We calculated the band gap, effective electron mass and effective hole mass of 6 crystals that contain potassium. The method was WC. The calculations ran in SIESTA. Structure relaxation was done separately, with PBE. The mean atomic mass was not calculated. It is taken from the formula.

```json
[
  {"crystal": "KLiNb2O6 (R3m)", "mean atomic mass (u)": 33, "band gap (eV)": 1.008, "electron mass (mₑ)": 2.4, "hole mass (mₑ)": 2.1},
  {"crystal": "KInH2O2 (Amm2)", "mean atomic mass (u)": 31, "band gap (eV)": 1.116, "electron mass (mₑ)": 0.6, "hole mass (mₑ)": 0.4},
  {"crystal": "Rb3KPd6Te8 (C2)", "mean atomic mass (u)": 109, "band gap (eV)": 0.447, "electron mass (mₑ)": 0.6, "hole mass (mₑ)": 0.7},
  {"crystal": "RbKPd3Te4 (Fdd2)", "mean atomic mass (u)": 106, "band gap (eV)": 0.411, "electron mass (mₑ)": 0.5, "hole mass (mₑ)": 0.7},
  {"crystal": "RbK3Pd6Te8 (C2)", "mean atomic mass (u)": 103, "band gap (eV)": 0.356, "electron mass (mₑ)": 0.5, "hole mass (mₑ)": 0.7},
  {"crystal": "K2Pd3Te4 (Fddd)", "mean atomic mass (u)": 101, "band gap (eV)": 0.320, "electron mass (mₑ)": 0.4, "hole mass (mₑ)": 0.7}
]
```

As a rule, a larger effective electron mass goes with a larger band gap in this table. The tendency does not hold for KLiNb2O6 and KInH2O2. The effective electron mass of KLiNb2O6 is 2.4 mₑ, that of KInH2O2 is 0.6 mₑ. The band gap of KLiNb2O6 is 1.008 eV, that of KInH2O2 is 1.116 eV, so it is smaller for KLiNb2O6. No crystal in the table has an effective electron mass above that of KLiNb2O6, which is 2.4 mₑ. No crystal has one below that of K2Pd3Te4, which is 0.4 mₑ.